Calculated substitution energy and density of states near the Fermi level of platinum-doped crystals

This table holds calculated substitution energy and density of states near the Fermi level of 8 platinum-doped crystals. Method: HSE06, program: unnamed code.

```
crystal  crystal structure                      defect  substitution energy (eV)  DOS within 0.4 eV of the Fermi level (states/eV per atom)
In3Pd2               P-3m1  Pt-doped, cell of 30 atoms                    -0.024                                                       0.23
Pd2Si                P-62m  Pt-doped, cell of 27 atoms                    -0.139                                                       0.17
Ni2Ge             P6_3/mmc  Pt-doped, cell of 36 atoms                    -0.190                                                       0.39
CuAu                P4/mmm  Pt-doped, cell of 32 atoms                    -0.396                                                       0.21
AlPd                 P2_13  Pt-doped, cell of 32 atoms                    -0.406                                                       0.23
In                  I4/mmm  Pt-doped, cell of 32 atoms                    -0.704                                                       0.41
Nb3Au2              I4/mmm  Pt-doped, cell of 25 atoms                    -0.878                                                       0.52
Ta3Au                Pm-3n  Pt-doped, cell of 32 atoms                    -1.880                                                       0.86
```

Substitution energy ranges from -1.880 eV for Pt-doped Ta3Au to -0.024 eV for Pt-doped In3Pd2. A lower density of states near the Fermi level is mostly found in crystals whose substitution energy is higher. An exception: Pt-doped In3Pd2 has a higher substitution energy than Pt-doped CuAu (-0.024 eV against -0.396 eV), while its density of states near the Fermi level is higher (0.23 states/eV per atom against 0.21 states/eV per atom). Averaged over the 3 crystals that contain gold, the substitution energy is -1.051 eV. The remaining crystals average -0.293 eV. The defects carry no charge. Atoms removed or added are exchanged with the pure elements.